# Calculated band gaps of crystals that contain lithium

Below are 12 crystals that contain lithium. Their band gaps were calculated with PBE0@PBE. The program was GPAW 26.7.0. Structure relaxation was done separately, with r2SCAN. Note the difference between the columns. The mean atomic mass follows from the formula, not from the calculations.

```
crystal   structure  mean atomic mass (u)  band gap (eV)
Li2SeS       P6_3mc                 31.23            2.1
KLi2Sb      Heusler                 43.68            2.7
LiS        P6_3/mmc                 19.50            2.8
LiAgCl2        R-3m                 46.43            4.8
LiSbO3          R-3                 35.34            5.6
Li3ICl2      I4/mmm                 36.44            6.3
Li4SeSO8        P-1                 19.06            7.5
LiZnF3         Pnma                 25.86            7.5
NaLiCl2      P4/mmm                 25.21            7.7
Li2SiO3      Cmc2_1                 14.99            8.0
NaLi3Cl4      Pm-3m                 23.20            8.0
LiF       rock salt                 12.97           12.5
```

As a rule, a higher mean atomic mass goes with a smaller band gap in this table. An exception is LiAgCl2. Its mean atomic mass of 46.43 u is higher than the 31.23 u of Li2SeS. Its band gap of 4.8 eV is larger than the 2.1 eV of Li2SeS.